Calculated values of lattice parameter c and shear modulus for 9 crystals of the WC type follow. Method: SevenNet-0. Program: SevenNet 0.13.0.

| crystal | c (Å) | shear modulus (GPa) |
|---|---|---|
| MoC | 2.827 | 136 |
| NbC | 2.833 | 112 |
| MoN | 2.851 | 103 |
| HfN | 2.883 | 106 |
| NbN | 2.906 | 152 |
| MoP | 3.194 | 70 |
| CoRh | 4.138 | 57 |
| NiPd | 4.211 | 48 |
| CuRh | 4.304 | 56 |

Of all entries, NbN shows the highest shear modulus (152 GPa) and NiPd the lowest shear modulus (48 GPa). A larger lattice parameter c mostly goes with a lower shear modulus in this table.

NbN has a larger lattice parameter c than NbC (2.906 Å against 2.833 Å). Its shear modulus is nevertheless higher: 152 GPa against 112 GPa. MoN and NbN have nearly the same lattice parameter c (2.851 Å and 2.906 Å) but clearly different shear modulus (103 GPa and 152 GPa). The mean shear modulus is 120 GPa among the 3 crystals that contain nitrogen and 80 GPa among the others.